Computed band gap, effective electron mass and density for crystals of space group P2/m

Below are the band gap, effective electron mass and density for 15 crystals of space group P2/m. I computed every value with PBE in VASP 6.6.1. I expect these PBE band gaps to be on the low side compared with measurements.

```
crystal       band gap (eV)  electron mass (mₑ)  density (g/cm³)
NaLiIr2O4              1.30               1.213             9.07
ZnHgPb6Te8             0.42               0.137             7.54
ZrHfTi2O8              1.49               1.035             6.67
BaSrBi4O12             1.20               0.411             6.61
ScInCu2O4              1.26               0.649             5.30
BaSrSb4O12             2.78               0.418             5.28
NaLiCo2O4              0.80               1.683             4.88
BaSrAs4O12             3.14               0.456             4.86
GeSnPb2Cl8             2.62               0.530             4.44
Cs5RbI6                3.60               0.297             4.18
TiSi3O8                1.18               1.098             4.14
Sc5Al3N8               0.48               0.234             4.11
Sc4Se3O3               0.33               0.510             4.01
NbVO5                  1.02               1.255             3.29
SrCaLi8B4O12           4.58               0.605             2.52
```

There is no clear trend linking the density to the effective electron mass across these rows. The series BaSrAs4O12 0.456 mₑ, BaSrSb4O12 0.418 mₑ, BaSrBi4O12 0.411 mₑ shows the effective electron mass going down with each step down the group.